# Computed net spin moment per atom, density and density of states near the Fermi level for selected crystals that contain yttrium

For this exercise, the net spin moment per atom, density and density of states near the Fermi level of 7 crystals that contain yttrium were calculated with PBEsol, using VASP 6.6.1, and collected in the table below.

```
crystal      structure  net moment per atom (μB)  density (g/cm³)  DOS within 0.2 eV of the Fermi level (states/eV per atom)
YFe2       cubic Laves                      0.97             7.38                                                      0.951
YFe5            P6/mmm                      1.48             7.59                                                      0.890
YInFe2O6           R32                      0.55             6.59                                                      0.612
BaYCuRuO5         P4mm                      0.04             6.89                                                      0.421
BaYCrCuO5         P4mm                      0.31             6.28                                                      0.303
BaY2MnO5          Immm                      0.46             6.09                                                      0.217
GdYP2             R-3m                      1.74             5.74                                                      0.116
```

At one end of the range stood YFe5, with a density of 7.59 g/cm³, the highest density in the table. At the other end stood GdYP2, with 5.74 g/cm³. Crystals with a higher density mostly had a higher density of states near the Fermi level as well, though the tendency was not strict. One exception was YFe5. Its density of 7.59 g/cm³ was higher than the 7.38 g/cm³ of YFe2, but its density of states near the Fermi level of 0.890 states/eV per atom was lower than the 0.951 states/eV per atom of YFe2. Taking only the 3 crystals that contain iron, we obtained a mean density of 7.19 g/cm³, compared with 6.25 g/cm³ for all others.